# Volume per atom, density and band gap of crystals of space group I-4 that contain nitrogen

The following table gives the volume per atom, density and band gap of 7 crystals of space group I-4 that contain nitrogen, as calculated with r2SCAN in the unnamed code. The column for the mean atomic mass was determined by the formula of each compound, not by the calculations.

<table>
<tr><th>crystal</th><th>volume per atom (Å³)</th><th>mean atomic mass (u)</th><th>density (g/cm³)</th><th>band gap (eV)</th></tr>
<tr><td>MgCdPb2N4</td><td>16.052</td><td>75.89</td><td>7.851</td><td>0.00</td></tr>
<tr><td>Ba2SiGeN4</td><td>15.091</td><td>53.93</td><td>5.933</td><td>2.79</td></tr>
<tr><td>GeSn5N8</td><td>14.252</td><td>55.59</td><td>6.477</td><td>0.66</td></tr>
<tr><td>SiGe2SnN4</td><td>13.983</td><td>43.51</td><td>5.167</td><td>0.00</td></tr>
<tr><td>Sr2SiGeN4</td><td>13.710</td><td>41.50</td><td>5.026</td><td>4.01</td></tr>
<tr><td>Ca2SiGeN4</td><td>12.536</td><td>29.61</td><td>3.922</td><td>4.31</td></tr>
<tr><td>Mg2SiGeN4</td><td>11.124</td><td>25.67</td><td>3.832</td><td>4.04</td></tr>
</table>

In most cases, a higher mean atomic mass was accompanied by a smaller band gap. An exception to this tendency was GeSn5N8: its mean atomic mass was higher than that of SiGe2SnN4 (55.59 u against 43.51 u), yet its band gap was larger (0.66 eV against 0.00 eV). The band gap showed no steady trend down the group in the series Mg2SiGeN4 4.04 eV, Ca2SiGeN4 4.31 eV, Sr2SiGeN4 4.01 eV, Ba2SiGeN4 2.79 eV.